For 7 point defects in crystals that contain chlorine, the table reports the distance to the site's neighbours, substitution energy, change in volume per atom and maximum atomic spin moment. These are calculated values: VASP was used with PBEsol throughout.

```
crystal    crystal structure                                                                defect  mean distance to neighbours (Å)  substitution energy (eV)  change in volume (%)  max. spin moment of an atom (μB)
Cs2YAgCl6              Fm-3m                                            Sr-doped, cell of 40 atoms                            2.804                       2.1                  1.09                               0.2
Na3ClO                 Pm-3m                                            Pb-doped, cell of 40 atoms                            2.359                       2.8                  3.25                               0.3
Li3ClO                 Pm-3m                                            Te-doped, cell of 40 atoms                            2.784                       3.8                  3.09                               0.3
Na2HCl                  R-3m  Te-doped, −0.8% biaxial strain in the (0001) plane, cell of 28 atoms                            2.977                       4.1                  3.00                               0.4
YClO                  P4/nmm    S-doped, −1.5% biaxial strain in the (001) plane, cell of 24 atoms                            3.266                       2.9                  0.61                               0.4
CaCl2                   Pnnm                                            Te-doped, cell of 24 atoms                            3.046                       3.6                  0.56                               0.4
K2MoCl6                Fm-3m                                            In-doped, cell of 36 atoms                            2.507                      -0.4                  2.73                               1.3
```

As a general tendency, the change in volume per atom is smaller where the distance to the site's neighbours is larger. Not every pair follows the trend. Te-doped Li3ClO, whose distance to the site's neighbours is larger than that of In-doped K2MoCl6 (2.784 Å versus 2.507 Å), has a change in volume per atom of 3.09 %, which is larger than the 2.73 % found for In-doped K2MoCl6. With a distance to the site's neighbours of 2.804 Å for Sr-doped Cs2YAgCl6 and 2.784 Å for Te-doped Li3ClO, the two are close in this respect. Their change in volume per atom, however, differs clearly, at 1.09 % against 3.09 %. Defect energies are given for neutral defects, with atoms exchanged with the pure elements.